### Crystals that contain oxygen: formation energy and minimum direct gap

Here are 17 crystals that contain oxygen with their formation energy and minimum direct gap. These values come from PBE calculations run in Quantum ESPRESSO. The mean atomic mass is listed for reference. It is fixed by the composition, not computed.

| crystal | formation energy (eV/atom) | mean atomic mass (u) | minimum direct gap (eV) |
|---|---|---|---|
| LuY2ScO6 (P3m1) | -3.48 | 49.37 | 4.187 |
| La4Si3O12 (R-3) | -3.03 | 43.78 | 4.010 |
| NaLiTaNbO6 (C2) | -2.56 | 39.98 | 3.961 |
| Ca2ZrHfO6 (R3m) | -3.20 | 44.59 | 3.761 |
| LaScNb2O8 (C2) | -3.04 | 41.47 | 3.455 |
| Li2TaNbO6 (Amm2) | -2.52 | 38.37 | 3.435 |
| CsK2ScV2O8 (P-3m1) | -2.58 | 34.71 | 3.207 |
| La2YAlO6 (P3m1) | -3.00 | 48.97 | 3.002 |
| Ta2O5 (Pbam) | -2.78 | 63.13 | 2.994 |
| Sc2AlCu3O6 (C2/m) | -2.23 | 33.63 | 2.244 |
| AlGa2InO6 (P-3m1) | -1.91 | 37.72 | 2.065 |
| YTaPb2O6 (P4/mmm) | -2.20 | 78.03 | 1.740 |
| TaNbAg2O6 (P4/m) | -1.91 | 58.56 | 1.362 |
| Sr2TiPbO6 (P4/mmm) | -2.32 | 52.63 | 0.808 |
| ZnO (P4_2/mnm) | -1.39 | 40.69 | 0.773 |
| Ba3MgP2O (P4/mmm) | -1.24 | 73.46 | 0.686 |
| HfTi2GeO8 (P422) | -2.54 | 39.57 | 0.503 |

The formation energy ranges from -3.48 eV/atom for LuY2ScO6 up to -1.24 eV/atom for Ba3MgP2O. Looking down the columns, crystals with a larger minimum direct gap usually show a lower formation energy.

Compare AlGa2InO6 with HfTi2GeO8. Although AlGa2InO6 has the larger minimum direct gap, 2.065 eV against 0.503 eV, its formation energy of -1.91 eV/atom is higher than that of HfTi2GeO8, -2.54 eV/atom. Likewise, NaLiTaNbO6 does not follow the pattern when compared with La2YAlO6. Its minimum direct gap is larger, at 3.961 eV against 3.002 eV, while its formation energy, at -2.56 eV/atom, is higher than that of La2YAlO6, which is -3.00 eV/atom. If you take the 3 entries that contain lanthanum, their formation energy averages -3.02 eV/atom. For the others the average is -2.35 eV/atom.